The following table reports the density of states near the Fermi level, shear modulus and density of 12 crystals of space group P4/mmm. All values were computed at the PBEsol level with Quantum ESPRESSO.

```
crystal   DOS within 0.2 eV of the Fermi level (states/eV per atom)  shear modulus (GPa)  density (g/cm³)
ZrHfC2                                                          0.1                181.3            9.772
Ti2CN                                                           0.3                211.9            5.280
NbWC2                                                           0.4                223.1           11.798
ZrTiN2                                                          0.4                173.2            6.491
KCu4S3                                                          0.5                 22.0            4.866
ZrMoCN                                                          0.5                176.6            8.018
WMo3                                                            0.6                133.6           12.734
LiNiO2                                                          0.7                100.6            5.267
TiAl2Co                                                         0.7                 91.2            4.961
TiTa2Ru3                                                        0.9                 90.8           13.164
VPd                                                             0.9                108.3            9.588
AgRu                                                            1.4                 62.0           11.601
```

- Crystals with a higher density of states near the Fermi level tend to have a lower shear modulus.
- One departure from the trend involves VPd and KCu4S3: VPd has the higher density of states near the Fermi level of the two (0.9 states/eV per atom versus 0.5 states/eV per atom) but the higher shear modulus (108.3 GPa versus 22.0 GPa).
- Those 4 crystals that contain carbon show a mean shear modulus of 198.2 GPa, whereas the others show 97.7 GPa.
- The highest shear modulus in the table is that of NbWC2, at 223.1 GPa, whereas KCu4S3, at 22.0 GPa, has the lowest.